### Poisson's ratio and electron mean free path at 300 K of crystals of space group Fmmm

Below are 6 crystals of space group Fmmm with their Poisson's ratio and electron mean free path at 300 K, calculated with PBEsol using the unnamed plane-wave code.

| crystal | Poisson's ratio | electron mean free path at 300 K (nm) |
|---|---|---|
| VW2Si6 | 0.18 | 11.7 |
| TiMoSi | 0.26 | 2.8 |
| NbMoSi | 0.29 | 3.0 |
| W2MoSi6 | 0.16 | 40.7 |
| TaNbSi | 0.28 | 5.0 |
| HfTaSi | 0.23 | 5.4 |

The Poisson's ratio is highest for NbMoSi (0.29) and lowest for W2MoSi6 (0.16). As a rule, a longer electron mean free path at 300 K comes with a lower Poisson's ratio here, with some exceptions. The tendency does not hold for NbMoSi and TiMoSi. With 3.0 nm, NbMoSi has a longer electron mean free path at 300 K than TiMoSi (2.8 nm), while its Poisson's ratio, 0.29, is higher than that of TiMoSi (0.26).